Overview of longitudinal speed of sound and shear modulus for crystals of three elements

This page gives calculated longitudinal speed of sound and shear modulus for 19 crystals of three elements. The calculations were done in CP2K at the LDA level. Unlike the other columns, the mean atomic mass needs no calculation beyond the formula.

| crystal | longitudinal speed of sound (km/s) | mean atomic mass (u) | shear modulus (GPa) |
|---|---|---|---|
| B4SbAs3 (P-43m) | 7.187 | 49 | 120.77 |
| ScInN2 (R-3m) | 7.372 | 47 | 116.09 |
| GaBP2 (P-4m2) | 7.854 | 36 | 88.50 |
| Si2SnC (I-42d) | 6.917 | 47 | 81.12 |
| ScNO4 (I4_1/amd) | 8.274 | 20 | 74.16 |
| ScInO3 (R3c) | 7.038 | 42 | 74.02 |
| Ga2AsP (P3m1) | 5.511 | 61 | 50.14 |
| SiGeO4 (F-43m) | 8.751 | 27 | 42.96 |
| SiGe4Sn5 (Cm) | 4.370 | 91 | 37.97 |
| Ca4TeSe3 (Pm-3m) | 4.902 | 66 | 35.66 |
| CdSiAs2 (I-42d) | 4.763 | 73 | 35.01 |
| CaMgSi (half-Heusler) | 6.619 | 31 | 32.94 |
| SnPb3Te4 (Cmmm) | 3.346 | 156 | 32.14 |
| Ca2CdSb (Amm2) | 4.163 | 79 | 27.83 |
| LaSnPb2 (P4/mmm) | 3.101 | 168 | 27.23 |
| ZnHgS2 (P3m1) | 4.038 | 83 | 23.57 |
| GaAgSe2 (I-42d) | 4.005 | 84 | 20.45 |
| GeSn2Se4 (C2/m) | 3.551 | 89 | 18.67 |
| Na3AsS4 (I-43m) | 4.135 | 34 | 12.20 |

On the whole, the longitudinal speed of sound and the shear modulus go up together: a higher longitudinal speed of sound tends to come with a higher shear modulus. SiGeO4 and B4SbAs3 do not follow this. The longitudinal speed of sound of SiGeO4 is higher (8.751 km/s versus 7.187 km/s), but its shear modulus of 42.96 GPa is lower than the 120.77 GPa of B4SbAs3. Looking at the 3 crystals that contain oxygen, their longitudinal speed of sound averages 8.021 km/s. The other crystals average 5.115 km/s.